### Computed Debye temperature, density, Poisson's ratio and formation energy across crystals that contain nitrogen

Each of the 8 crystals that contain nitrogen in the table was calculated with PET-MAD-S 1.6 in UPET 0.3.1, and the columns give the resulting Debye temperature, density, Poisson's ratio and formation energy.

```
crystal,structure,elastic Debye temperature (K),density (g/cm³),Poisson's ratio,formation energy (eV/atom)
ZrWN,P4/nmm,345.57,11.30,0.3239,-0.274
Al2In4As3N3,Cm,321.81,5.60,0.3215,-0.375
AlIn2AsN2,Imm2,362.24,5.77,0.3172,-0.387
Y3Al2InN6,Cm,467.61,4.92,0.2927,-1.345
Al3GaIn2N6,Cm,618.36,5.29,0.2714,-0.914
Zr3NbMo2N6,Cm,646.72,7.75,0.2509,-1.220
Ge3Sn3N8,Imm2,605.35,7.03,0.2503,0.070
YSc2N3,P-3m1,765.03,4.93,0.1714,-2.098
```

The density ranges from 4.92 g/cm³ for Y3Al2InN6 to 11.30 g/cm³ for ZrWN. In this table, formation energy and density tend to rise together.

Al2In4As3N3 has a higher formation energy than Zr3NbMo2N6 (-0.375 eV/atom against -1.220 eV/atom), yet its density is lower: 5.60 g/cm³ against 7.75 g/cm³. The mean density is 5.39 g/cm³ among the 4 crystals that contain indium and 7.75 g/cm³ among the others.